Here we have 8 crystals of space group P3m1 that contain platinum. Their lattice parameter a, c-axis Drude plasma energy and basal-plane product of resistivity and mean free path were computed with r2SCAN, using the unnamed plane-wave code.

```
crystal   a (Å)  c-axis Drude plasma energy (eV)  basal-plane product of resistivity and mean free path (×10⁻¹⁶ Ω m²)
Pt2RhIr   2.738                            5.223                                                                 4.46
CuPtIrRu  2.706                            4.524                                                                 5.26
Al3CuPt   4.203                            4.786                                                                15.47
Ti2AlPt   2.913                            1.728                                                                10.39
AgPt2Ru   2.748                            3.824                                                                 6.50
PtTeSe    3.905                            2.569                                                                40.19
AlCuPt2   2.781                            3.379                                                                 9.63
Cu3AgPt2  2.719                            5.556                                                                 7.25
```

As a rule, crystals with a larger lattice parameter a here also have a larger basal-plane product of resistivity and mean free path, though not every pair follows it. Look at Pt2RhIr and CuPtIrRu to see that the rule is not strict: Pt2RhIr has a larger lattice parameter a (2.738 Å against 2.706 Å), but a smaller basal-plane product of resistivity and mean free path (4.46 ×10⁻¹⁶ Ω m² against 5.26 ×10⁻¹⁶ Ω m²). The largest lattice parameter a in the table belongs to Al3CuPt (4.203 Å), the smallest to CuPtIrRu (2.706 Å).